This table covers 13 films with (11-20) faces. For each crystal it gives minimum direct gap, ionisation energy and electron affinity. The values come from PBEsol+D3(BJ) calculations run in VASP. The crystal structures were relaxed beforehand with PBEsol.

| crystal | crystal structure | film | minimum direct gap (eV) | ionisation energy (eV) | electron affinity (eV) |
|---|---|---|---|---|---|
| GaInBiAs(11-20) | R3m | 11.0 Å | 0.3 | 4.400 | 4.084 |
| AlGaAsN(11-20) | P3m1 | 10.6 Å | 0.3 | 4.481 | 4.184 |
| GeSn(11-20) | P3m1 | 8.6 Å, H-capped | 0.7 | 4.486 | 3.869 |
| Na2Li2TeSe(11-20) | R3m | 11.8 Å | 2.2 | 4.604 | 2.369 |
| GaBSb2(11-20) | R3m | 8.0 Å | 0.7 | 4.670 | 4.402 |
| Al3InSb3As(11-20) | R3m | 13.0 Å | 0.3 | 4.738 | 4.395 |
| In2AsN(11-20) | P3m1 | 7.7 Å | 0.5 | 4.933 | 4.550 |
| AgBiS2(11-20) | R-3m | 8.3 Å | 1.7 | 5.216 | 3.496 |
| ZnSiN2(11-20) | P3m1 | 7.6 Å | 1.1 | 5.235 | 4.145 |
| AlGaInP3(11-20) | P3m1 | 7.9 Å | 1.5 | 5.459 | 4.191 |
| Zn2TeS(11-20) | P3m1 | 8.1 Å | 2.0 | 5.491 | 3.498 |
| MgZnSe2(11-20) | R3m | 12.2 Å | 2.1 | 5.931 | 3.851 |
| ZnS(11-20) | R3m | 7.6 Å | 2.6 | 6.151 | 3.522 |

The electron affinity is largest for In2AsN(11-20) (4.550 eV) and smallest for Na2Li2TeSe(11-20) (2.369 eV). The minimum direct gap and the electron affinity mostly move in opposite directions. Where the minimum direct gap is larger, the electron affinity is usually smaller. Compare GaBSb2(11-20) with GaInBiAs(11-20). The minimum direct gap is 0.7 eV for GaBSb2(11-20) and 0.3 eV for GaInBiAs(11-20), so it is larger for GaBSb2(11-20). The electron affinity is 4.402 eV for GaBSb2(11-20) and 4.084 eV for GaInBiAs(11-20), which is larger for GaBSb2(11-20). Of the crystals in the table, 4 contain indium. Their mean electron affinity is 4.305 eV. For the rest the mean is 3.704 eV.